This table holds calculated maximum gap near the Fermi level and maximum shift of a host atom for 8 point defects in crystals that contain oxygen. The method is PBE, the program Quantum ESPRESSO 7.5.

```
crystal     crystal structure                                     defect  max. gap near the Fermi level (eV)  max. shift of a host atom (Å)
ZrTiPb2O6                P4mm          Ti interstitial, cell of 31 atoms                               1.463                            1.5
ZrHfO4                     Pc           O interstitial, cell of 25 atoms                               3.541                            0.8
AlInCu2O4                R-3m          Li interstitial, cell of 33 atoms                               0.314                            0.3
ZrHf3O8                  Amm2          Hf interstitial, cell of 25 atoms                               2.439                            0.2
HfO2                   P2_1/c               Hf vacancy, cell of 23 atoms                               3.750                            0.3
SiGeO4                   Cmmm           H interstitial, cell of 25 atoms                               2.739                            0.2
GeSn3O8                  Immm  O vacancy (site 3 of 3), cell of 23 atoms                               0.578                            0.2
Cs2SrV4O12             P4/mmm                V vacancy, cell of 37 atoms                               1.228                            0.8
```

The maximum shift of a host atom does not follow the maximum gap near the Fermi level in any clear way here. Of all entries, the Hf vacancy in HfO2 has the largest maximum gap near the Fermi level (3.750 eV) and the Li interstitial in AlInCu2O4 the smallest (0.314 eV).